For 8 point defects in crystals that contain carbon, we calculated change in volume per atom and distance to the site's neighbours with GFN1-xTB, using tblite 0.8.0. The results are given in the following table.

```
crystal   crystal structure                                               defect  change in volume (%)  mean distance to neighbours (Å)
Ge3C5                 P-43m                            B-doped, cell of 64 atoms                 -1.74                           1.7538
Si5SnC6                  Cm                           Ge-doped, cell of 24 atoms                  0.62                           2.0003
GeC                     R3m                           In-doped, cell of 30 atoms                  0.93                           2.2099
Si3Ge3C2                R3m                           Ga-doped, cell of 32 atoms                  1.05                           2.4290
Si3Ge2C                P3m1  16.7% Ga, +2.25% biaxial strain in the (0001) plane                  2.09                           2.3206
Ti5C2N3              I4/mmm                                               20% Hf                  3.26                           2.1836
Ti8CN7                 Cmmm                                              7.14% P                  4.22                           2.3285
Ti2CN                  R-3m                                             14.3% Se                  5.91                           2.3843
```

Among these crystals, Ti2CN with 14.3% Se has the largest change in volume per atom (5.91 %), while B-doped Ge3C5 has the smallest (-1.74 %). The distance to the site's neighbours and the change in volume per atom tend to rise together: a larger distance to the site's neighbours usually comes with a larger change in volume per atom.

An exception is found in Ga-doped Si3Ge3C2 and Ti5C2N3 with 20% Hf. The distance to the site's neighbours is 2.4290 Å for Ga-doped Si3Ge3C2 and 2.1836 Å for Ti5C2N3 with 20% Hf, so Ga-doped Si3Ge3C2 has the larger distance to the site's neighbours, while its change in volume per atom, 1.05 %, is smaller than that of Ti5C2N3 with 20% Hf, 3.26 %. The mean change in volume per atom is 0.59 % for the crystals outside the group of 3 that contain titanium, and 4.46 % within that group.